Calculated elastic constants C13 for crystals of space group P4/mmm

For 12 crystals of space group P4/mmm I calculated the elastic constants C13 with PET-OMAD-S, using UPET. The results are in the table. The mean atomic mass did not need a calculation and simply followed from the chemical formula.

```json
[
  {"crystal": "MgZnAu6", "mean atomic mass (u)": 158.9, "C13 (GPa)": 124.51},
  {"crystal": "Cs2IBr", "mean atomic mass (u)": 118.2, "C13 (GPa)": 3.24},
  {"crystal": "Rb2AgBiBr6", "mean atomic mass (u)": 96.7, "C13 (GPa)": 9.96},
  {"crystal": "Cs2CuSbBr6", "mean atomic mass (u)": 93.1, "C13 (GPa)": 17.12},
  {"crystal": "GeSnSe2", "mean atomic mass (u)": 87.3, "C13 (GPa)": 19.22},
  {"crystal": "MgZnCu6", "mean atomic mass (u)": 58.9, "C13 (GPa)": 103.88},
  {"crystal": "YInN2", "mean atomic mass (u)": 57.9, "C13 (GPa)": 95.15},
  {"crystal": "Ti2TaAl5", "mean atomic mass (u)": 51.4, "C13 (GPa)": 69.85},
  {"crystal": "Li2Mg3As2Se", "mean atomic mass (u)": 39.5, "C13 (GPa)": 27.67},
  {"crystal": "Na5ICl4", "mean atomic mass (u)": 38.4, "C13 (GPa)": 3.85},
  {"crystal": "ScGaN2", "mean atomic mass (u)": 35.7, "C13 (GPa)": 140.94},
  {"crystal": "RbLiH2", "mean atomic mass (u)": 23.6, "C13 (GPa)": 5.68}
]
```

In this table the elastic constant C13 and the mean atomic mass showed no clear relation. The 3 crystals that contain bromine had a mean elastic constant C13 of 10.11 GPa, against 65.64 GPa for the rest.

Calculations of this kind did not show whether all of these crystals can be made, and some of them exist only on paper.